Net spin moment per atom and density of states near the Fermi level of crystals that contain ruthenium

Below you will find 6 crystals that contain ruthenium, together with their net spin moment per atom and density of states near the Fermi level. These numbers were calculated using SIESTA 5.4.2 and vdW-DF. A separate method, PBEsol, was used to relax the crystal structures before these calculations were run. Bear in mind that the mean atomic mass needs no calculation of this kind, since it comes straight from the formula.

```
crystal     structure  net moment per atom (μB)  DOS within 0.2 eV of the Fermi level (states/eV per atom)  mean atomic mass (u)
AlCoCuRu         P4mm                     0.340                                                      1.227                  62.6
CoRu               Pm                     0.412                                                      1.364                  80.0
CoRu             R-3m                     0.441                                                      1.379                  80.0
CoNi2PtRu4     P4/mmm                     0.277                                                      1.423                  97.0
CoNiRu         P2_1/m                     0.456                                                      1.462                  72.9
CoRu        CsCl type                     0.784                                                      1.719                  80.0
```

The net spin moment per atom and the density of states near the Fermi level tend to rise together in this table, although not without exception. Compare CoRu (Pm) with CoNi2PtRu4. Although CoRu (Pm) has the larger net spin moment per atom of the two (0.412 μB and 0.277 μB), its density of states near the Fermi level of 1.364 states/eV per atom is lower than the 1.423 states/eV per atom of CoNi2PtRu4. The density of states near the Fermi level ranges from 1.227 states/eV per atom for AlCoCuRu up to 1.719 states/eV per atom for CoRu (CsCl type).